Consider the following 17 crystals that contain oxygen. Their minimum direct gaps were calculated using VASP at the AM05 level, and the results are given in the table. Before these calculations were made, each structure was relaxed using PBEsol. Unlike the other columns, the mean atomic mass needs no calculation beyond the formula itself.

| crystal | structure | mean atomic mass (u) | minimum direct gap (eV) |
|---|---|---|---|
| NaInRe2O8 | I-4 | 53 | 1.95 |
| Ba2ZrTiO6 | P4mm | 51 | 2.41 |
| In2O3 | Pnma | 56 | 0.40 |
| ScAlGa4In2O12 | P1 | 39 | 2.23 |
| SnO2 | rutile | 50 | 1.03 |
| CaH12Br2O6 | P321 | 15 | 4.33 |
| ZrHfSn2O6 | P4/mmm | 60 | 1.75 |
| Ba2ZrTiO6 | Fm-3m | 51 | 2.31 |
| AlAsN2O | Cc | 29 | 3.30 |
| SiGeO4 | I4_1md | 27 | 3.10 |
| BaCaW2O8 | I-4 | 56 | 4.33 |
| CsTe2O6 | R-3m | 54 | 0.44 |
| Ba2ZrHfO6 | P4/mmm | 64 | 3.47 |
| ZrSn2Pb3O9 | P4mm | 73 | 2.60 |
| SnO2 | P6_422 | 50 | 2.12 |
| Ba2Al2HgO6 | R-3m | 57 | 1.01 |
| ZrHf2Pb3O9 | P4mm | 81 | 2.65 |

In this table there is no clear relation between the mean atomic mass and the minimum direct gap. With mean atomic masses of 56 u and 57 u, BaCaW2O8 and Ba2Al2HgO6 are close in mean atomic mass. Their minimum direct gaps, however, are 4.33 eV and 1.01 eV respectively.